The mean nearest-neighbour distance, minimum direct gap and effective hole mass in this table were calculated for 15 crystals that contain zinc with rVV10. The calculations were run in the unnamed code.

```
crystal       structure  mean nearest-neighbour distance (Å)  minimum direct gap (eV)  hole mass (mₑ)
ZnPbS2            P-6m2                               2.4973                     0.35           1.168
Zn2Al2Se5         P-3m1                               2.4816                     0.53           0.597
ZnPbSe2          P6_3mc                               2.6129                     0.89           0.762
ZnPbTe2          P6_3mc                               2.8026                     0.99           0.863
ZnGeSn2O4        P4/nmm                               2.1345                     0.99           1.371
ZnPbSe2            P3m1                               2.6143                     1.16           0.448
ZnPbTe2            P3m1                               2.8032                     1.20           0.380
ZnPbO2           P2_1/m                               2.0552                     1.55           0.883
ZnGeO2           P2_1/m                               1.9546                     1.60           1.258
ZnPb2Br6         I4/mmm                               2.8403                     1.80           1.022
ZnGe2H6          P2_1/c                               1.6542                     2.57           1.012
ZnMoO4             C2/c                               1.8546                     2.65           1.420
ZnH10C10N2F4     P2_1/c                               1.2376                     2.70           4.022
ZnSi2H6          P2_1/c                               1.5995                     2.74           1.418
ZnPb2F6          I4/mmm                               2.2387                     4.03           1.191
```

The effective hole mass and the mean nearest-neighbour distance tend to move in opposite directions: a larger effective hole mass usually comes with a smaller mean nearest-neighbour distance. ZnPb2Br6 goes against this trend. Its effective hole mass is larger than that of Zn2Al2Se5, 1.022 mₑ against 0.597 mₑ. Yet its mean nearest-neighbour distance is larger, 2.8403 Å against 2.4816 Å. For the 3 crystals in the table that contain hydrogen, the mean effective hole mass comes to 2.151 mₑ. The remaining crystals have a mean of 0.947 mₑ. The effective hole mass ranges from 0.380 mₑ for ZnPbTe2 (P3m1) to 4.022 mₑ for ZnH10C10N2F4. ZnPb2Br6 and ZnGe2H6 have nearly the same effective hole mass, 1.022 mₑ and 1.012 mₑ, but clearly different mean nearest-neighbour distances, 2.8403 Å and 1.6542 Å.